**Calculated ionisation energy and electron affinity of sheets that contain bismuth**

The table that follows reports the ionisation energy and electron affinity of 8 sheets that contain bismuth, each calculated with rev-vdW-DF2 in VASP.

| crystal | form | ionisation energy (eV) | electron affinity (eV) |
|---|---|---|---|
| Bi2S3 | 2 layers | 6.274 | 5.54 |
| SnBiSbTe4 | turned 180°, Te over a deeper Te | 5.011 | 4.53 |
| BiSbTe3 | single layer | 5.304 | 4.53 |
| GeBi2Te2Se2 | single layer | 5.233 | 5.17 |
| BiSb3Te2Se4 | 2 layers | 5.487 | 5.00 |
| Bi2Te3 | single layer | 5.588 | 4.61 |
| Bi2Sb2Te5Se | single layer | 5.380 | 4.67 |
| BiSbSe3 | turned 180°, Se over Sb | 5.610 | 5.22 |

Of all the entries, Bi2S3 reaches the highest ionisation energy, 6.274 eV, whereas SnBiSbTe4 shows the lowest, 5.011 eV. The electron affinity and the ionisation energy largely move together, so a larger electron affinity mostly comes with a higher ionisation energy.

An exception is GeBi2Te2Se2: its electron affinity is larger than that of Bi2Te3 (5.17 eV against 4.61 eV), yet its ionisation energy is lower (5.233 eV against 5.588 eV). Of the entries, 5 crystals contain antimony, and their mean ionisation energy is 5.358 eV, whereas the remaining crystals average 5.698 eV.